**Calculated basal-plane product of resistivity and mean free path, mean nearest-neighbour distance and lattice parameter c for crystals of space group R32**

Using VASP with PBEsol, we computed the basal-plane product of resistivity and mean free path, mean nearest-neighbour distance and lattice parameter c of 8 crystals of space group R32. The table gives the values. The mean atomic mass was not a result of the calculations. It follows from the formula.

| crystal | mean atomic mass (u) | basal-plane product of resistivity and mean free path (×10⁻¹⁶ Ω m²) | mean nearest-neighbour distance (Å) | c (Å) |
|---|---|---|---|---|
| Be5Cd | 26 | 20.355 | 2.332 | 11.483 |
| Zn5Be | 56 | 14.209 | 2.585 | 13.441 |
| IrRu5 | 116 | 5.864 | 2.637 | 12.790 |
| TiAl5 | 30 | 10.300 | 2.751 | 13.367 |
| InPd5 | 108 | 8.978 | 2.758 | 13.782 |
| PtRu5 | 117 | 9.114 | 2.648 | 12.859 |
| InCu5 | 72 | 9.268 | 2.586 | 12.917 |
| RhRu5 | 101 | 6.680 | 2.632 | 12.763 |

The basal-plane product of resistivity and mean free path ranged from 5.864 ×10⁻¹⁶ Ω m² for IrRu5 to 20.355 ×10⁻¹⁶ Ω m² for Be5Cd. There was a general trend in the table for the basal-plane product of resistivity and mean free path to be smaller when the mean atomic mass was higher. Comparing PtRu5 with RhRu5 gave an exception. PtRu5 had a higher mean atomic mass, 117 u against 101 u, and still a basal-plane product of resistivity and mean free path that was larger, 9.114 ×10⁻¹⁶ Ω m² against 6.680 ×10⁻¹⁶ Ω m². The mean basal-plane product of resistivity and mean free path was 7.219 ×10⁻¹⁶ Ω m² among the 3 crystals that contain ruthenium and 12.622 ×10⁻¹⁶ Ω m² among the rest.